### Crystals of space group P4/mmm, with calculated formation energy, mean nearest-neighbour distance and density

The table below lists formation energy, mean nearest-neighbour distance and density for 9 crystals of space group P4/mmm, calculated with PBEsol in GPAW 26.7.0. The mean atomic mass in the table is not a result of the calculations. It follows directly from the chemical formula.

```
crystal,formation energy (eV/atom),mean nearest-neighbour distance (Å),mean atomic mass (u),density (g/cm³)
Ge4Te3Se,-0.116,2.8658,94.04,6.3
Cs2CdSnCl6,-1.517,2.8415,70.96,3.8
ScTaPd6,-0.711,2.7471,108.05,11.9
NbAl6W,-0.264,2.6994,54.83,6.0
Ti3Pd5,-0.628,2.6465,84.46,9.3
Ti4Cu3Ir,-0.276,2.6366,71.79,8.4
CuAgCl2,-0.292,2.6323,60.58,5.5
Al4Co2NiPt,-0.693,2.4898,59.95,8.2
YTiAl2O6,-2.771,1.9627,28.67,4.9
```

The mean nearest-neighbour distance ranges from 1.9627 Å for YTiAl2O6 to 2.8658 Å for Ge4Te3Se. The data show that a larger mean nearest-neighbour distance is usually found alongside a higher mean atomic mass. Against the tendency, Ti3Pd5 shows a higher mean atomic mass than Cs2CdSnCl6 (84.46 u against 70.96 u) together with a smaller mean nearest-neighbour distance (2.6465 Å against 2.8415 Å).